Volume per atom and formation energy of crystals of three elements

Calculations with MACE-MPA-0, run in MACE, supplied the volume per atom and formation energy of the 9 crystals of three elements collected in the table below. One column stands apart: the mean atomic mass is read off the formula, not obtained from the calculations.

| crystal | structure | volume per atom (Å³) | mean atomic mass (u) | formation energy (eV/atom) |
|---|---|---|---|---|
| NbCo3Ru2 | P3m1 | 13.3 | 78.64 | 0.1747 |
| Ge2As2O | Cmc2_1 | 22.4 | 62.22 | -0.4408 |
| LiCoAs | P4/nmm | 14.7 | 46.93 | -0.5021 |
| Zr2TaC3 | P-3m1 | 12.4 | 66.57 | -0.8388 |
| SnBiO4 | I-4m2 | 16.0 | 65.28 | -1.4173 |
| SnPbO3 | I4/m | 17.8 | 74.78 | -1.5069 |
| Cu2P2O7 | C2/m | 11.8 | 27.37 | -1.7478 |
| SrTiO3 | P3m1 | 12.9 | 36.70 | -2.8865 |
| HfSi3O8 | P3m1 | 20.0 | 32.56 | -3.0277 |

The mean atomic mass and the volume per atom show no clear connection in this table. The volume per atom spans a range from 11.8 Å³ for Cu2P2O7 up to 22.4 Å³ for Ge2As2O. Taken as a group, the 6 crystals that contain oxygen reach an average volume per atom of 16.8 Å³, whereas the rest average 13.5 Å³.